Lattice parameter a and density of crystals of the Cu3Au type

This table holds calculated values of lattice parameter a and density for 13 crystals of the Cu3Au type. The calculations used LDA and were run in VASP 6.6.1.

```
crystal,a (Å),density (g/cm³)
AlNi3,3.48,8.0
Rh3Ir,3.77,15.5
Zn3Ag,3.83,9.0
MgZn3,3.89,6.2
HfOs3,3.91,20.7
Ag3Au,4.01,13.4
Pt3Bi,4.09,19.3
TiNb3,4.10,7.9
Mg3Hf,4.33,5.1
CaMg3,4.65,1.9
SrMg3,4.81,2.4
Ca3Y,5.22,2.4
Rb3Cd,5.87,3.0
```

- As the density grows, the lattice parameter a tends to fall, though not in every case.
- HfOs3 and AlNi3 go against this tendency. HfOs3 has the higher density (20.7 g/cm³ against 8.0 g/cm³), yet its lattice parameter a, 3.91 Å, is larger than that of AlNi3, 3.48 Å.
- The density spans from 1.9 g/cm³ for CaMg3 to 20.7 g/cm³ for HfOs3.

Densities from LDA are usually slightly too high, as the volumes it gives are slightly smaller than measured.